The table lists the density of states near the Fermi level and surface energy of 14 films that contain hafnium, calculated with PBE in VASP.

| crystal | crystal structure | film | DOS within 0.2 eV of the Fermi level (states/eV per atom) | surface energy (J/m²) |
|---|---|---|---|---|
| HfWO4(010) | Pmn2_1 | 9.8 Å | 0.35 | 1.08 |
| HfTiSbP(11-20) | P6_3mc | 7.5 Å | 0.65 | 1.49 |
| HfNi4As2(001) | P4_2/mnm | 7.5 Å | 0.84 | 1.49 |
| Hf2PN(11-20) | R-3m | 6.8 Å | 0.40 | 1.65 |
| Hf2S(10-10) | P6_3/mmc | 5.9 Å | 1.24 | 2.01 |
| HfN(10-10) | NiAs type | 13.6 Å | 0.34 | 2.10 |
| HfCoNiSi2(100) | I-4m2 | 7.5 Å | 0.78 | 2.30 |
| Hf4N3(11-20) | R3m | 8.0 Å | 0.51 | 2.33 |
| HfMoSi(001) | Pnma | 12.3 Å | 0.54 | 2.40 |
| ZrHf3N4(100) | Imm2 | 6.3 Å | 0.60 | 2.42 |
| Zr2Hf3N5(100) | C2/m | 9.3 Å | 0.32 | 2.43 |
| ZrHf5N6(10-10) | P-62m | 14.2 Å | 0.45 | 2.55 |
| HfTi4N5(001) | Immm | 22.9 Å | 0.45 | 2.59 |
| HfNbAlC(10-10) | P-3m1 | 13.9 Å | 0.54 | 2.59 |

- Among these crystals, the density of states near the Fermi level is highest for Hf2S(10-10) (1.24 states/eV per atom) and lowest for Zr2Hf3N5(100) (0.32 states/eV per atom).
- The density of states near the Fermi level does not follow the surface energy in any clear way for these crystals.
- Taking the 7 crystals that contain nitrogen separately, their mean density of states near the Fermi level is 0.44 states/eV per atom, compared with 0.71 states/eV per atom for the remaining crystals.